# Computed mean nearest-neighbour distance, formation energy and density of crystals of four elements

Here 9 crystals of four elements appear with their mean nearest-neighbour distance, formation energy and density, each computed with PET-MAD-S 1.6+D3(BJ) using UPET.

```
crystal             mean nearest-neighbour distance (Å)  formation energy (eV/atom)  density (g/cm³)
Sc2GaB3N6 (Cm)                                    1.625                      -1.001              3.8
Be2GaN2Cl (P-6m2)                                 1.891                      -0.660              4.3
MgZnCd2F8 (Immm)                                  2.027                      -2.837              4.9
AlGa3Bi2As2 (Cm)                                  2.525                      -0.191              6.2
GaInSbAs (R3m)                                    2.538                      -0.298              5.6
CaMgZn4As4 (P2/m)                                 2.561                      -0.625              5.3
Bi6Te3Se4S2 (Cm)                                  2.891                      -0.367              7.4
BiSbTe2Se (Pm)                                    2.913                      -0.271              6.9
Cs2MgCdBr6 (P-3m1)                                2.913                      -1.885              4.5
```

The density peaks at 7.4 g/cm³ for Bi6Te3Se4S2 and bottoms out at 3.8 g/cm³ for Sc2GaB3N6. A higher formation energy tends to go with a higher density.

Sc2GaB3N6 breaks the pattern relative to MgZnCd2F8. Its formation energy is higher (-1.001 eV/atom against -2.837 eV/atom), and still its density is lower (3.8 g/cm³ against 4.9 g/cm³). Crystals that contain bismuth (3 of them) reach a mean density of 6.8 g/cm³, against 4.7 g/cm³ for the rest.